Table of density and formation energy for crystals of space group F-43m

For 9 crystals of space group F-43m, the density and formation energy below were calculated with PET-MAD-S 1.6 in UPET. No calculation enters the mean atomic mass, which follows from the formula.

\begin{tabular}{lrrr}
\hline
crystal & density (g/cm³) & formation energy (eV/atom) & mean atomic mass (u) \\
\hline
Al5AgS8 & 3.201 & -1.1504 & 35.66 \\
Li2ZnGe & 4.495 & -0.3707 & 37.97 \\
Li2CuSn & 5.344 & -0.3440 & 49.03 \\
CaGa5 & 5.459 & -0.1482 & 64.78 \\
In5AgS8 & 4.847 & -0.7486 & 67.03 \\
Ga2SbP & 4.956 & -0.2912 & 73.05 \\
CaLiTl2 & 7.470 & -0.2730 & 113.94 \\
K2AuBi & 6.968 & -0.2885 & 121.04 \\
AgAu2Sn & 13.417 & 0.0656 & 155.13 \\
\hline
\end{tabular}

The formation energy is highest for AgAu2Sn (0.0656 eV/atom) and lowest for Al5AgS8 (-1.1504 eV/atom). Formation energy and density mostly rise together here. Li2ZnGe runs against this: its formation energy is higher than that of In5AgS8 (-0.3707 eV/atom against -0.7486 eV/atom), but its density is lower (4.495 g/cm³ against 4.847 g/cm³). Mean formation energy: -0.6111 eV/atom for the 3 crystals that contain silver, -0.2859 eV/atom for the rest.